Shear modulus and transverse speed of sound of crystals with the antifluorite structure from calculation

Here you find 6 crystals with the antifluorite structure with their shear modulus and transverse speed of sound, each calculated with WC in GPAW 26.7.0.

| crystal | shear modulus (GPa) | transverse speed of sound (km/s) |
|---|---|---|
| Mg2Si | 46 | 4.795 |
| Mg2C | 83 | 5.727 |
| Be2C | 229 | 9.680 |
| Mg2Sn | 29 | 2.805 |
| Mg2Pb | 24 | 2.115 |
| Mg2Ge | 44 | 3.740 |

Every crystal keeps its place whether you sort by transverse speed of sound or by shear modulus. Be2C has the highest shear modulus in the table, 229 GPa, and Mg2Pb has the lowest, 24 GPa.